**Single layers that contain oxygen: calculated effective electron mass, mean nearest-neighbour distance and minimum direct gap**

Listed here are 8 single layers that contain oxygen together with their effective electron mass, mean nearest-neighbour distance and minimum direct gap, as calculated in VASP at the LAK level.

```
crystal,electron mass (mₑ),mean nearest-neighbour distance (Å),minimum direct gap (eV)
SrBiO2F,0.22,2.2791,1.9
CdSn3O4,2.75,2.1847,1.4
MgSn3O4,1.48,2.0983,2.8
W3MoO8,0.42,2.0420,2.1
AlInO3,0.48,1.9793,2.1
ScAlO3,0.74,1.9197,2.7
AlGaO3,0.40,1.8286,2.9
MoO3,0.82,1.7602,3.5
```

- The minimum direct gap ranges from 1.4 eV for CdSn3O4 to 3.5 eV for MoO3.
- On the whole, the minimum direct gap tends to be smaller where the mean nearest-neighbour distance is larger.
- The tendency does not hold for MgSn3O4 and AlInO3. Although MgSn3O4 has a larger mean nearest-neighbour distance (2.0983 Å, against 1.9793 Å for AlInO3), its minimum direct gap of 2.8 eV is larger than the 2.1 eV of AlInO3.